Calculated densities of states near the Fermi level for crystals of three elements

Here we compare densities of states near the Fermi level for 17 crystals of three elements. The values come from calculations with SCAN, run in VASP. Structure relaxation was done separately, with r2SCAN. The formula fixes the mean atomic mass. It is not an output of the calculations.

```
crystal   structure  mean atomic mass (u)  DOS within 0.2 eV of the Fermi level (states/eV per atom)
K2TaCl6       Fm-3m                 52.43                                                       0.99
WMoC2          R-3m                 75.95                                                       0.55
Zr4MoN5        Immm                 53.09                                                       0.41
Au3PdSn        P3m1                163.21                                                       0.40
Nb3WC2           Cm                 81.10                                                       0.40
ZrTiN2         R-3m                 41.78                                                       0.39
IrWO6        P4/mmm                 59.01                                                       0.38
CaPd2As2     I4/mmm                 80.55                                                       0.36
MgCuO2     I4_1/amd                 29.96                                                       0.33
Al4CuRh5     P4/mmm                 68.60                                                       0.28
CoRuSi4        R-3m                 45.39                                                       0.28
TiNbSi4        F222                 42.19                                                       0.25
In2PTe         Imma                 97.05                                                       0.22
HfWN2         P-3m1                 97.59                                                       0.20
Al6CuRu2       C2/m                 47.51                                                       0.19
YAgSi         P-62m                 74.95                                                       0.13
W3Si4Ge2         Cm                 89.90                                                       0.09
```

Density of states near the Fermi level spans from 0.09 states/eV per atom for W3Si4Ge2 to 0.99 states/eV per atom for K2TaCl6. So K2TaCl6 has the highest density of states near the Fermi level and W3Si4Ge2 the lowest density of states near the Fermi level. Mean atomic mass and density of states near the Fermi level do not follow each other in any clear way in this set.

The 4 crystals that contain silicon have a mean density of states near the Fermi level of 0.19 states/eV per atom. The others average 0.39 states/eV per atom. WMoC2 and YAgSi have nearly the same mean atomic mass, 75.95 u and 74.95 u. Their density of states near the Fermi level differs clearly: 0.55 states/eV per atom against 0.13 states/eV per atom.